For 8 crystals that contain oxygen, the band gap and Poisson's ratio were calculated with PBEsol+U, using the unnamed code, and are given below.

| crystal | band gap (eV) | Poisson's ratio |
|---|---|---|
| Ba2ZrHfO6 (P4/mmm) | 3.29 | 0.25 |
| BaSrZrTiO6 (F-43m) | 2.64 | 0.25 |
| BaCaHf2O6 (Fm-3m) | 3.61 | 0.25 |
| Ba2ZrTiO6 (P4/mmm) | 2.21 | 0.24 |
| ZrHfTiGeO8 (P2) | 3.24 | 0.37 |
| ScAuO2 (R-3m) | 1.79 | 0.37 |
| SrCeO3 (P3m1) | 2.31 | 0.35 |
| CuScO2 (R-3m) | 3.06 | 0.36 |

Of the crystals in the table, 4 contain barium. Their Poisson's ratio averaged 0.25, whereas the others averaged 0.36. Sorting the crystals by Poisson's ratio did not bring the band gaps into any clear order.